# Calculated Fermi velocity and density of states near the Fermi level of crystals that contain molybdenum

For 9 crystals that contain molybdenum, we calculated Fermi velocity and density of states near the Fermi level with PW91, using FLEUR MaX-R8.1. The results are given in the following table. These calculations start from structures that had previously been relaxed with PBEsol. The mean atomic mass listed in the table is not a calculated result. It follows directly from the chemical formula.

```
crystal   structure  mean Fermi velocity (×10⁵ m/s)  DOS within 0.2 eV of the Fermi level (states/eV per atom)  mean atomic mass (u)
NbMo           Cmmm                             7.9                                                       0.60                  94.4
TaMo3        P4/mmm                             6.9                                                       0.50                 117.2
AgMo3    Cu3Au type                             6.4                                                       0.61                  98.9
MoN         WC type                             6.4                                                       0.53                  55.0
TaMoN          P3m1                             5.5                                                       0.62                  97.0
RuMo        WC type                             5.2                                                       0.90                  98.5
TiMoN           R3m                             3.8                                                       0.55                  52.6
Ti2AlMo     Heusler                             3.1                                                       0.71                  54.7
NbRu2Mo        P4mm                             2.9                                                       1.13                  97.7
```

When the crystals are compared pairwise, the one with the higher density of states near the Fermi level mostly has the lower Fermi velocity. Not every pair follows the rule. For NbMo the density of states near the Fermi level is 0.60 states/eV per atom and for MoN it is 0.53 states/eV per atom, yet the Fermi velocity of NbMo (7.9 ×10⁵ m/s) is higher than that of MoN (6.4 ×10⁵ m/s). The highest density of states near the Fermi level in the table belongs to NbRu2Mo, at 1.13 states/eV per atom, and the lowest to TaMo3, at 0.50 states/eV per atom.